The calculations covered 8 sheets that contain sulfur. They were done in GPAW with rSCAN. The table records the electron affinity, band gap and ionisation energy for each. A prior relaxation with PBE supplied the crystal structures.

<table>
<tr><th>crystal</th><th>electron affinity (eV)</th><th>band gap (eV)</th><th>ionisation energy (eV)</th></tr>
<tr><td>NbVS4</td><td>6.0</td><td>0.252</td><td>6.23</td></tr>
<tr><td>NbIrS4</td><td>5.1</td><td>0.309</td><td>5.41</td></tr>
<tr><td>Ga3TeSeS</td><td>3.9</td><td>2.060</td><td>6.00</td></tr>
<tr><td>TiSnS4</td><td>6.5</td><td>0.310</td><td>6.79</td></tr>
<tr><td>Ga6Te2Se3S</td><td>4.0</td><td>1.997</td><td>5.95</td></tr>
<tr><td>Ga3TeS2</td><td>3.9</td><td>2.050</td><td>5.99</td></tr>
<tr><td>HfSnS4</td><td>6.4</td><td>0.655</td><td>7.01</td></tr>
<tr><td>Ga6Te2SeS3</td><td>3.9</td><td>2.075</td><td>6.02</td></tr>
</table>

We saw a tendency in the table. Where the electron affinity was larger, the band gap was mostly smaller. An exception appeared with TiSnS4. Its electron affinity of 6.5 eV exceeded the 6.0 eV of NbVS4. Its band gap of 0.310 eV was nonetheless larger than that of NbVS4, which was 0.252 eV. Ga6Te2SeS3 had the largest band gap in the table, 2.075 eV. NbVS4 had the smallest, 0.252 eV.